The following table contains the Young's modulus, heat capacity at 300 K and volume per atom of 12 crystals that contain boron. These values were obtained by calculation with PET-OMAD-S, run in UPET.

```
crystal  structure  Young's modulus (GPa)  isobaric heat capacity at 300 K (J/(K·mol of atoms))  volume per atom (Å³)
Ga3BAs4      P-43m                 106.83                                                  22.5                  20.1
HfB      rock salt                 268.25                                                  19.8                  13.8
Y2MgB6        R-3m                 303.49                                                  17.6                  11.2
YZrB4         Pmmm                 410.20                                                  17.1                  10.9
HfTaB4        Pmmm                 478.66                                                  16.8                   9.3
ZrTa2B6       R-3m                 468.57                                                  16.7                   9.3
ZrNb2B6       R-3m                 465.89                                                  16.6                   9.4
InBO3         R-3c                 192.61                                                  16.3                  10.5
Zr2TiB6       R-3m                 485.38                                                  16.1                   9.6
HfTiB4        Pmmm                 506.44                                                  15.9                   9.1
ZrV2B6        R-3m                 491.55                                                  15.7                   8.5
HfTi2B6       R-3m                 509.61                                                  15.6                   8.9
```

The highest heat capacity at 300 K in the table was that of Ga3BAs4 (22.5 J/(K·mol of atoms)), and the lowest was that of HfTi2B6 (15.6 J/(K·mol of atoms)). Crystals with a higher heat capacity at 300 K tended to have a larger volume per atom as well.

One exception was HfTaB4, whose heat capacity at 300 K of 16.8 J/(K·mol of atoms) was higher than the 16.3 J/(K·mol of atoms) of InBO3, while its volume per atom, 9.3 Å³, was smaller than that of InBO3, 10.5 Å³. Each step down the group in the series ZrV2B6 15.7 J/(K·mol of atoms), ZrNb2B6 16.6 J/(K·mol of atoms), ZrTa2B6 16.7 J/(K·mol of atoms) brought an increase in the heat capacity at 300 K.